## Band gaps of crystals of three elements: calculated values

The band gaps of 10 crystals of three elements have been calculated with r2SCAN, using VASP. The results are collected in the following table. The structures used here had been relaxed beforehand with PBE. The values of mean atomic mass were obtained from the formula, not from the calculations.

```
crystal	band gap (eV)	mean atomic mass (u)
GaAl3N4 (Pm)	3.949	26
ZrSiO4 (Pmc2_1)	4.958	31
LiAgF2 (I-42d)	1.716	38
LaGaO3 (I4/mcm)	3.886	51
Hf3NbO8 (I-42m)	0.000	63
LaCu2Si2 (I4/mmm)	0.000	64
AlCuAg (R3m)	0.000	66
HfPbO3 (P4mm)	2.699	87
Si2Ge3Sn5 (Cm)	0.000	87
SiGe2Pb (F-43m)	0.000	95
```

A tendency is seen for the mean atomic mass to fall as the band gap rises: a larger band gap mostly goes with a lower mean atomic mass. One exception is given by HfPbO3, whose band gap (2.699 eV) is larger than that of Hf3NbO8 (0.000 eV) while its mean atomic mass (87 u) is higher than that of Hf3NbO8 (63 u). The 4 crystals that contain oxygen have a mean band gap of 2.886 eV. For the others, the mean is 0.944 eV.